**Shear modulus and density across crystals of space group C2 that contain nitrogen**

The table lists shear modulus and density for 7 crystals of space group C2 that contain nitrogen, calculated at the PBEsol level with VASP.

| crystal | shear modulus (GPa) | density (g/cm³) |
|---|---|---|
| Ta3NbN4 | 265.2 | 13.48 |
| Si3Ge2SnN8 | 101.5 | 4.96 |
| YAl2Ga2InN6 | 63.2 | 5.28 |
| HfSi3Ge2N8 | 92.5 | 5.67 |
| Si3Ge3N8 | 122.1 | 4.71 |
| TaNb3N4 | 255.0 | 10.05 |
| BaSrC4S4N4 | 10.8 | 2.74 |

Density and shear modulus tend to increase together across the table. The trend does not hold for YAl2Ga2InN6 and Si3Ge3N8: with a higher density (5.28 g/cm³ against 4.71 g/cm³), YAl2Ga2InN6 has a lower shear modulus (63.2 GPa against 122.1 GPa). The density is highest for Ta3NbN4, at 13.48 g/cm³, and lowest for BaSrC4S4N4, at 2.74 g/cm³.

Calculations of this kind cannot confirm that every crystal here can be made. Some exist only on paper.